The table collects PBE+D3(BJ) results from VASP for the mean nearest-neighbour distances of 8 crystals of space group R-3 that contain selenium. The calculations do not produce the mean atomic mass, which follows from the chemical formula.

```
crystal   mean nearest-neighbour distance (Å)  mean atomic mass (u)
Zr2HfSe6                               2.6702                 92.75
SrSbSe3                                2.6369                 89.26
TiSn2Se6                               2.6174                 84.35
CaSbSe3                                2.6036                 79.75
MgSbSe3                                2.5631                 76.60
BeSbSe3                                2.4545                 73.54
AsHSe3                                 2.1589                 62.57
MgSe3N                                 2.0451                 55.05
```

- Zr2HfSe6 has the largest mean nearest-neighbour distance in the table (2.6702 Å), and MgSe3N has the smallest mean nearest-neighbour distance (2.0451 Å).
- The order by mean nearest-neighbour distance matches the order by mean atomic mass for every crystal in the table.
- In the series BeSbSe3 2.4545 Å, MgSbSe3 2.5631 Å, CaSbSe3 2.6036 Å, SrSbSe3 2.6369 Å, where only one element moves down its group, the mean nearest-neighbour distance rises at every step.